In this experiment the maximum atomic spin moment and band gap of 6 crystals that contain lanthanum were computed with r2SCAN+rVV10, and the unnamed code was used for all runs. The table collects the results. All calculations start from structures that were relaxed earlier with PBE.

\begin{tabular}{lrrr}
\hline
crystal & structure & max. spin moment of an atom (μB) & band gap (eV) \\
\hline
LaGd3S6 & P3m1 & 7.0 & 2.1 \\
LaGd3O6 & P3m1 & 6.9 & 4.0 \\
La2AlFeO6 & R-3 & 3.9 & 1.7 \\
La2ScFeO6 & P-6m2 & 3.7 & 0.3 \\
LaYFe2O6 & P4/mmm & 3.2 & 0.0 \\
La4NiPdO8 & C2/m & 1.5 & 0.0 \\
\hline
\end{tabular}

The maximum atomic spin moment spans from 1.5 μB for La4NiPdO8 to 7.0 μB for LaGd3S6. The maximum atomic spin moment and the band gap move mostly in the same direction: a larger maximum atomic spin moment usually goes with a larger band gap. The tendency does not hold for LaGd3S6 compared with LaGd3O6. With 7.0 μB its maximum atomic spin moment is larger than the 6.9 μB of LaGd3O6, while its band gap of 2.1 eV is smaller than 4.0 eV. With a maximum atomic spin moment of 7.0 μB for LaGd3S6 and 6.9 μB for LaGd3O6, the two crystals are almost alike in this respect, yet their band gap differs markedly, 2.1 eV compared with 4.0 eV.